## Calculated mean nearest-neighbour distance and electron affinity of sheets that contain oxygen

For 7 sheets that contain oxygen, the mean nearest-neighbour distance and electron affinity were calculated with PBE+D3(BJ). The calculations were run in CP2K, and the results are collected in the table below.

| crystal | form | mean nearest-neighbour distance (Å) | electron affinity (eV) |
|---|---|---|---|
| SnO2 | parallel, O over O | 2.1411 | 6.7 |
| LaIO | single layer | 2.7637 | 2.8 |
| GeSnO4 | single layer | 1.9903 | 6.1 |
| LiIO4 | single layer | 1.8838 | 6.6 |
| As2O3 | 3 layers | 1.8272 | 2.5 |
| LuBiS2O | single layer | 2.4583 | 4.1 |
| Tl2O | parallel, Tl over Tl | 2.5673 | 4.0 |

Knowing the electron affinity of a crystal in this table says little about its mean nearest-neighbour distance. The electron affinity ranges from 2.5 eV for As2O3 to 6.7 eV for SnO2.